The table lists the band gap, ionisation energy and electron affinity of 16 films that contain arsenic. All values were calculated with revTPSS in VASP. A separate method, r2SCAN, was used earlier to relax the structures.

```
crystal           crystal structure                     film  band gap (eV)  ionisation energy (eV)  electron affinity (eV)
CdGeAs2(110)                  I-42d                    6.3 Å          0.517                    5.16                    4.64
Si3As3N(0001)                P6_3/m                    9.6 Å          1.228                    5.26                    4.04
B3SbAs2(11-20)                 P3m1                    3.5 Å          1.124                    5.21                    4.09
AlGa2Sb2As(100)                Imm2                    8.6 Å          0.560                    4.70                    4.14
Al2InSb2As(010)                  Cm                    8.7 Å          0.945                    4.93                    3.99
Al7Sb2As5(110)                    –  14 Å, Sb at the surface          0.351                    4.81                    4.46
Al5SbAs3P(11-20)                R3m                    4.0 Å          2.043                    5.70                    3.65
GaIn2SbAs2(100)                Imm2                    8.6 Å          1.070                    4.88                    3.81
Al4SbAsP2(11-20)                R3m                    8.1 Å          0.983                    5.22                    4.24
In3As2P(100)                  I-4m2                    8.5 Å          1.060                    4.99                    3.93
InAs(110)               zinc blende                   10.8 Å          0.768                    4.87                    4.10
In3Sb2As(010)                  Imm2                   20.3 Å          0.222                    4.59                    4.37
PtSbAs(001)                   P2_13                    6.2 Å          0.337                    4.85                    4.51
Al7As5P2(110)                     –   14 Å, P at the surface          0.872                    5.41                    4.54
In3AsP2(010)                   Imm2                   18.9 Å          0.772                    5.01                    4.24
Al2GaAs2P(010)                 Imm2                   11.9 Å          1.117                    5.32                    4.21
```

On the whole, the band gap is larger in crystals whose ionisation energy is higher. The trend is not without exceptions. CdGeAs2(110) is an exception. Its ionisation energy is higher than that of GaIn2SbAs2(100) (5.16 eV against 4.88 eV). Yet its band gap, 0.517 eV, is smaller than that of GaIn2SbAs2(100), 1.070 eV. Of all entries, the ionisation energy of Al5SbAs3P(11-20) is highest (5.70 eV). That of In3Sb2As(010) is lowest (4.59 eV).